## Elastic constant C33, mean nearest-neighbour distance and shear modulus of crystals of three elements from calculation

Below are the calculated elastic constant C33, mean nearest-neighbour distance and shear modulus of 6 crystals of three elements. All values come from PW91 calculations in SIESTA.

| crystal | structure | C33 (GPa) | mean nearest-neighbour distance (Å) | shear modulus (GPa) |
|---|---|---|---|---|
| AlInO3 | R-3c | 293.1 | 1.968 | 94.9 |
| ZnGeN2 | R3m | 288.8 | 1.906 | 66.6 |
| MgZn2N2 | P-3m1 | 174.5 | 2.111 | 58.2 |
| YGaN2 | P-4m2 | 157.1 | 2.101 | 36.4 |
| Hg2SeS | R3m | 81.5 | 2.625 | 12.9 |
| K10IN3 | P-6m2 | 29.7 | 2.909 | 5.3 |

The shear modulus and the mean nearest-neighbour distance tend to run in opposite directions: a higher shear modulus usually comes with a smaller mean nearest-neighbour distance. The tendency fails for AlInO3 and ZnGeN2. Although AlInO3 has the higher shear modulus, 94.9 GPa against 66.6 GPa, its mean nearest-neighbour distance of 1.968 Å is larger than the 1.906 Å of ZnGeN2. The mean nearest-neighbour distance ranges from 1.906 Å for ZnGeN2 to 2.909 Å for K10IN3.